Listed below are 12 point defects in crystals that contain oxygen, each with its gap between filled and empty levels and defect formation energy, all calculated with PBEsol as implemented in Quantum ESPRESSO.

| crystal | crystal structure | defect | gap between filled and empty levels (eV) | defect formation energy (eV) |
|---|---|---|---|---|
| TiSnPb2O6 | P4mm | Sn-on-Pb antisite (12-fold site), cell of 30 atoms | 1.349 | 0.26 |
| SiO2 | P4_12_12 | Cu interstitial, cell of 25 atoms | 0.000 | 4.16 |
| Sr2LaRuO6 | R-3 | Sr vacancy, cell of 29 atoms | 0.000 | 6.51 |
| AlInO3 | P6_3/mmc | In vacancy, cell of 29 atoms | 0.000 | 8.84 |
| Sc3BiO6 | R3 | Sc-on-Bi antisite, cell of 40 atoms | 3.249 | -5.70 |
| AlInCdO4 | R3m | Al-on-In antisite, cell of 28 atoms | 0.968 | -2.63 |
| Li2NbBiO6 | R3 | Nb-on-Bi antisite, cell of 40 atoms | 1.808 | -7.45 |
| MgZn2CdO4 | P3m1 | O vacancy (next to 3 Mg and 1 Zn), cell of 31 atoms | 0.467 | 5.15 |
| ZrHf2TiO8 | Pm | O vacancy (next to 1 Hf, 3 O and 2 Ti), cell of 23 atoms | 0.397 | 4.99 |
| MgZnGe2O6 | R3 | Ge-on-Zn antisite, cell of 40 atoms | 1.658 | 2.10 |
| Ir2Pb2O7 | Fd-3m | Ir interstitial, cell of 45 atoms | 0.000 | 5.76 |
| NaInO2 | R-3m | Cu interstitial, cell of 29 atoms | 0.000 | 3.83 |

In general, the gap between filled and empty levels decreases as the defect formation energy increases, although the correspondence is not strict. The O vacancy in MgZn2CdO4 departs from this tendency. Its defect formation energy is higher than that of the Cu interstitial in NaInO2 (5.15 eV against 3.83 eV), yet its gap between filled and empty levels is larger (0.467 eV against 0.000 eV). A similar exception is presented by the Ge-on-Zn antisite in MgZnGe2O6 and the Al-on-In antisite in AlInCdO4. Of the two, the Ge-on-Zn antisite in MgZnGe2O6 has the higher defect formation energy (2.10 eV and -2.63 eV, respectively), while its gap between filled and empty levels of 1.658 eV is nonetheless larger than the value of 0.968 eV obtained for the Al-on-In antisite in AlInCdO4. All defects are taken to be neutral. Their energies are given for atoms exchanged with the pure elements.